The formation energy and volume per atom of crystals of space group Pm that contain arsenic

The table below holds the formation energy and volume per atom of 6 crystals of space group Pm that contain arsenic, obtained from PBE calculations performed in VASP 6.6.1. Compared with measurement, PBE generally yields slightly expanded volumes and thus slightly underestimated densities.

```
crystal     formation energy (eV/atom)  volume per atom (Å³)
SiGeSn4As8                        0.15                 29.64
In4SbAs2N                         0.01                 27.05
Ga4SbAs2N                        -0.12                 21.63
VFe2As3                          -0.28                 14.29
Al4SbAs2N                        -0.37                 20.74
Na2AsH2I                         -0.44                 21.53
```

With 29.64 Å³, SiGeSn4As8 shows the largest volume per atom. VFe2As3 shows the smallest, with 14.29 Å³. A higher formation energy mostly goes with a larger volume per atom.

Compared with Na2AsH2I, VFe2As3 has a higher formation energy, -0.28 eV/atom against -0.44 eV/atom, and nevertheless a smaller volume per atom, 14.29 Å³ against 21.53 Å³. The volume per atom grows steadily as one element descends its group: Al4SbAs2N 20.74 Å³, Ga4SbAs2N 21.63 Å³, In4SbAs2N 27.05 Å³.